Bulk modulus, density and shear modulus across crystals that contain nickel

I ran MEAM calculations in LAMMPS 22 Jul 2025 for 11 crystals that contain nickel, and the table collects their bulk modulus, density and shear modulus.

```
crystal,structure,bulk modulus (GPa),density (g/cm³),shear modulus (GPa)
Ni3Pd,P6_3/mmc,187,9.71,78
MnCo2Ni,Pmma,190,8.57,74
Fe3Co2Ni7,P2/m,194,8.56,92
MnFe2Co2Ni7,Pmmm,188,8.55,85
MnFe2Co8Ni,Cmm2,198,8.55,79
MnCo2Ni,P4mm,187,8.54,75
Fe3CoNi,Fmm2,189,8.24,67
MnFe3CoNi3,P-4m2,176,8.22,64
Fe6Co5Ni,Pmmm,210,8.19,75
CrFeNi2,Pmmm,186,8.17,63
Mn2Fe4CoNi,Pmmm,174,8.02,66
```

The highest shear modulus in the table belongs to Fe3Co2Ni7 (92 GPa), the lowest to CrFeNi2 (63 GPa). Where the density is higher, the shear modulus is usually higher too. One case against the trend: for MnCo2Ni (Pmma) the density is 8.57 g/cm³ and the shear modulus is 74 GPa, for MnFe2Co2Ni7 the density is 8.55 g/cm³ and the shear modulus is 85 GPa. The higher density here comes with the lower shear modulus. A further case is Ni3Pd compared with Fe3Co2Ni7. Its density is higher (9.71 g/cm³ versus 8.56 g/cm³), and still the shear modulus comes out lower for Ni3Pd, at 78 GPa against 92 GPa for Fe3Co2Ni7. For MnCo2Ni (Pmma) the density is 8.57 g/cm³ and for Fe3Co2Ni7 it is 8.56 g/cm³, nearly the same, while the shear modulus is 74 GPa for MnCo2Ni (Pmma) and 92 GPa for Fe3Co2Ni7.

Calculations of this kind don't show whether all of these crystals can be made. Some of them exist only on paper.